The values in this table come from RPBE calculations in VASP and cover the mean nearest-neighbour distance and density of 14 crystals that contain germanium. Unlike the other columns, the mean atomic mass requires no calculation beyond the formula.

```
crystal    structure  mean nearest-neighbour distance (Å)  mean atomic mass (u)  density (g/cm³)
ZrGe       NiAs type                                2.810                  81.9             6.16
Ge2SnPb          R3m                                2.751                 117.8             5.93
TaGe2         P6_222                                2.703                 108.7            10.76
LaFe2Ge2      I4/mmm                                2.550                  79.2             7.36
SiGe2Sn          R3m                                2.516                  73.0             4.55
SiGe3          P-3m1                                2.475                  61.5             4.33
Ni4Si3Ge          R3                                2.398                  49.0             6.64
Si22GeSn          P1                                2.385                  33.7             2.61
Si6GeC            R3                                2.150                  31.6             3.20
CdGeAsN         P3m1                                2.139                  68.5             5.41
GeSnO4          Cmmm                                1.968                  42.6             6.19
ZrHfGe2O8      I-4m2                                1.854                  45.2             6.08
Ge2B13          R-3m                                1.814                  19.1             3.32
GeC             R-3m                                1.803                  42.3             5.47
```

The mean nearest-neighbour distance ranges from 1.803 Å for GeC to 2.810 Å for ZrGe. Where the mean nearest-neighbour distance is larger, the mean atomic mass is mostly higher too. The tendency does not hold between Si22GeSn and ZrHfGe2O8: the mean nearest-neighbour distance is 2.385 Å for Si22GeSn and 1.854 Å for ZrHfGe2O8, but the mean atomic mass is 33.7 u for Si22GeSn and 45.2 u for ZrHfGe2O8, so Si22GeSn has the lower mean atomic mass.

RPBE usually gives volumes slightly larger than measured, and so densities slightly too low.